### A table of density of states near the Fermi level and Fermi velocity for crystals that contain silicon

Below are 7 crystals that contain silicon with their density of states near the Fermi level and Fermi velocity, calculated with vdW-DF-C09 using SIESTA 5.4.2. All structures had been relaxed with PBEsol before these calculations. Mean atomic masses were taken from the formulas rather than calculated.

| crystal | structure | DOS within 0.2 eV of the Fermi level (states/eV per atom) | mean atomic mass (u) | mean Fermi velocity (×10⁵ m/s) |
|---|---|---|---|---|
| TaVSiC | R3m | 0.887 | 68.0 | 3.5 |
| TiVSiC | R3m | 0.795 | 34.7 | 2.8 |
| ZrVSiC | R3m | 0.689 | 45.6 | 2.9 |
| HfVSiC | R3m | 0.689 | 67.4 | 2.9 |
| Ti2SiGe | Cmmm | 0.571 | 49.1 | 3.8 |
| CaMgSi | P-6m2 | 0.479 | 30.8 | 6.0 |
| NiSi | Pmmn | 0.273 | 43.4 | 5.9 |

The highest Fermi velocity belongs to CaMgSi (6.0 ×10⁵ m/s), the lowest Fermi velocity to TiVSiC (2.8 ×10⁵ m/s). Where the Fermi velocity is higher, the density of states near the Fermi level is usually lower. TaVSiC and ZrVSiC run the other way. The Fermi velocity of TaVSiC, at 3.5 ×10⁵ m/s, is higher than the 2.9 ×10⁵ m/s of ZrVSiC, yet the density of states near the Fermi level of TaVSiC is higher, at 0.887 states/eV per atom against 0.689 states/eV per atom. The mean Fermi velocity is 3.0 ×10⁵ m/s among the 4 crystals that contain vanadium and 5.2 ×10⁵ m/s among the others.